Listed below are 12 arsenic-doped crystals, each with its substitution energy and maximum gap near the Fermi level as calculated with PBEsol in GPAW.

| crystal | crystal structure | defect | substitution energy (eV) | max. gap near the Fermi level (eV) |
|---|---|---|---|---|
| BN | zinc blende | As-doped, cell of 54 atoms | 9.8 | 3.01 |
| SiC | P6_3mc | As-doped, cell of 48 atoms | 3.8 | 0.50 |
| BeSe | wurtzite | As-doped, −3% biaxial strain in the (0001) plane, cell of 36 atoms | 2.4 | 2.30 |
| MgZnSe2 | P3m1 | As-doped, −0.8% biaxial strain in the (0001) plane, cell of 36 atoms | 2.3 | 1.42 |
| Zn3SeS2 | C222_1 | As-doped, cell of 24 atoms | 2.3 | 1.14 |
| VTl3Se4 | I-43m | As-doped, cell of 32 atoms | 2.0 | 1.06 |
| CdSe | zinc blende | As-doped, cell of 32 atoms | 2.0 | 0.37 |
| LaCO | C2/m | As-doped, cell of 24 atoms | 1.9 | 1.29 |
| Zn2TeSe | R3m | As-doped, cell of 28 atoms | 1.6 | 0.70 |
| CdTe | zinc blende | As-doped, cell of 32 atoms | 1.3 | 0.61 |
| PtS | P4_2/mmc | As-doped, −1% biaxial strain in the (001) plane, cell of 32 atoms | 1.3 | 0.44 |
| InSb3Te6 | – | As-doped, sheet, cell of 20 atoms | 0.7 | 0.29 |

Across the table, the maximum gap near the Fermi level is largest for As-doped BN (3.01 eV) and smallest for As-doped InSb3Te6 (0.29 eV). A larger maximum gap near the Fermi level is, for the most part, accompanied by a higher substitution energy. Against this tendency, As-doped LaCO has a larger maximum gap near the Fermi level than As-doped SiC (1.29 eV against 0.50 eV) but a lower substitution energy (1.9 eV against 3.8 eV).

The energies listed are for neutral defects, with atoms exchanged with the pure elements.